This section looks at 7 tantalum-doped crystals. For each of them, the density of states near the Fermi level, maximum atomic spin moment and substitution energy were calculated with PBE, using VASP.

| crystal | crystal structure | defect | DOS within 0.4 eV of the Fermi level (states/eV per atom) | max. spin moment of an atom (μB) | substitution energy (eV) |
|---|---|---|---|---|---|
| TiCrCo4 | F-43m | Ta-doped, cell of 24 atoms | 1.5 | 2.60 | 0.1 |
| Zr3VN4 | Pm-3m | Ta-doped, cell of 32 atoms | 0.3 | 1.89 | 0.2 |
| VPt3 | Cu3Au type | Ta-doped, cell of 32 atoms | 1.0 | 1.59 | −0.8 |
| VFeCoGe | F-43m | Ta-doped, cell of 32 atoms | 0.6 | 1.06 | 0.2 |
| TiRuO4 | Cmmm | Ta-doped, cell of 24 atoms | 0.5 | 0.88 | −0.1 |
| TiNbCo4 | F-43m | Ta-doped, cell of 24 atoms | 1.5 | 0.45 | −0.2 |
| TiAl2CoPt2 | Amm2 | Ta-doped, cell of 36 atoms | 0.7 | 0.38 | 0.9 |

The maximum atomic spin moment ranges from 0.38 μB for Ta-doped TiAl2CoPt2 up to 2.60 μB for Ta-doped TiCrCo4. For this set of crystals, the maximum atomic spin moment does not follow the substitution energy in any obvious way.

The energies of the defects are for the neutral case, where atoms are exchanged with the pure elements.